Arsenic vacancies in crystals that contain arsenic: maximum shift of a host atom and outward shift of the neighbours

For this table we took 20 arsenic vacancies in crystals that contain arsenic and ran r2SCAN calculations in VASP 6.6.1 to get their maximum shift of a host atom and outward shift of the neighbours.

| crystal | crystal structure | defect | max. shift of a host atom (Å) | mean outward shift of neighbours (Å) |
|---|---|---|---|---|
| AlInAs2 | Cm | As vacancy (site 1 of 6), cell of 23 atoms | 0.793 | -0.080 |
| AlIn4As4P | Cm | As vacancy (site 4 of 4), cell of 29 atoms | 0.702 | -0.203 |
| Al2In3As3P2 | R3m | As vacancy (site 2 of 3), cell of 29 atoms | 0.690 | -0.166 |
| Al2GaBAs4 | Pm | As vacancy (site 4 of 4), cell of 31 atoms | 0.648 | 0.134 |
| Al3Ga3SbAs5 | Cm | As vacancy (site 2 of 5), cell of 23 atoms | 0.558 | -0.074 |
| Ga3In3As5P | Pmm2 | As vacancy (site 2 of 3), cell of 23 atoms | 0.552 | -0.109 |
| Ga3AlAs4 | P3m1 | As vacancy (site 1 of 4), cell of 31 atoms | 0.514 | -0.150 |
| Ga5InAs6 | Cm | As vacancy (site 4 of 6), cell of 23 atoms | 0.489 | -0.061 |
| GaAlAs2 | Cm | As vacancy (site 4 of 4), cell of 31 atoms | 0.434 | -0.255 |
| Al6SbAs5 | P3m1 | As vacancy (site 2 of 5), cell of 47 atoms | 0.432 | -0.178 |
| AlGaAsP | Pmm2 | As vacancy, cell of 31 atoms | 0.426 | -0.236 |
| Ga4InAs5 | R3m | As vacancy (site 2 of 5), cell of 29 atoms | 0.408 | -0.220 |
| K5SnAs3 | P2_1/c | As vacancy (6-fold site), cell of 35 atoms | 0.381 | -0.147 |
| Ga3BAs4 | P3m1 | As vacancy (site 3 of 4), cell of 31 atoms | 0.379 | 0.379 |
| InAs | zinc blende | As vacancy, cell of 31 atoms | 0.265 | -0.265 |
| CaBe2As2 | P-3m1 | As vacancy, cell of 44 atoms | 0.250 | 0.038 |
| Al3AsP2 | P3m1 | As vacancy, cell of 23 atoms | 0.237 | -0.184 |
| AlAs | rock salt | As vacancy, cell of 53 atoms | 0.233 | 0.233 |
| BiAs | R3m | As vacancy, cell of 31 atoms | 0.153 | -0.152 |
| KHgAs | P6_3/mmc | As vacancy, cell of 23 atoms | 0.068 | -0.068 |

Between maximum shift of a host atom and outward shift of the neighbours we found no clear relation in this table. Averaged over the 7 crystals that contain indium, the maximum shift of a host atom came to 0.557 Å, and over the rest to 0.363 Å.